Values of minimum direct gap, mean nearest-neighbour distance, surface energy and ionisation energy for films with (110) faces

We calculated minimum direct gap, mean nearest-neighbour distance, surface energy and ionisation energy for 10 films with (110) faces. The method was r2SCAN and the program was the unnamed code. The results are collected in the table below.

| crystal | crystal structure | film | minimum direct gap (eV) | mean nearest-neighbour distance (Å) | surface energy (J/m²) | ionisation energy (eV) |
|---|---|---|---|---|---|---|
| LiCl(110) | rock salt | 3.6 Å | 6.030 | 2.2947 | 0.30 | 7.4 |
| Si2N2O(110) | Cmc2_1 | 18.8 Å | 4.534 | 1.6545 | 2.03 | 6.9 |
| ZnS(110) | zinc blende | 7.7 Å | 3.006 | 2.2724 | 0.54 | 6.3 |
| Sr2SnO4(110) | Cmce | 13.0 Å | 2.996 | 2.1401 | 1.30 | 5.5 |
| Cs4TlCl5(110) | I4 | 15.1 Å | 4.588 | 3.2914 | 0.17 | 5.2 |
| PdAsSe(110) | P2_13 | 4.3 Å | 0.282 | 2.4040 | 0.72 | 5.1 |
| ZnCdO2(110) | P4/mmm | 6.9 Å | 1.946 | 2.1602 | 0.61 | 4.7 |
| GaSb(110) | zinc blende | 17.1 Å | 0.849 | 2.6450 | 0.56 | 4.7 |
| BaSe(110) | rock salt | 6.9 Å | 1.448 | 3.2535 | 0.73 | 3.7 |
| Ba3ZnN2O(110) | P4/mmm | 5.7 Å | 1.038 | 2.2355 | 0.35 | 2.1 |

LiCl(110) has the highest ionisation energy in the table, 7.4 eV. At the other end, Ba3ZnN2O(110) has the lowest ionisation energy, 2.1 eV. Sorting the rows by ionisation energy reveals a pattern. Crystals whose ionisation energy is higher tend to have a minimum direct gap that is larger, though not in every case. PdAsSe(110) and BaSe(110) go against this tendency. PdAsSe(110) has the higher ionisation energy of the two (5.1 eV and 3.7 eV), but its minimum direct gap of 0.282 eV is smaller than that of BaSe(110), which is 1.448 eV. Another exception is ZnS(110) compared with Cs4TlCl5(110). ZnS(110) has the higher ionisation energy, 6.3 eV against 5.2 eV. Yet its minimum direct gap is smaller, 3.006 eV compared with 4.588 eV. Cs4TlCl5(110) has an ionisation energy of 5.2 eV and PdAsSe(110) one of 5.1 eV, so the two are nearly equal in this respect. Their minimum direct gap tells a different story: 4.588 eV for Cs4TlCl5(110), 0.282 eV for PdAsSe(110).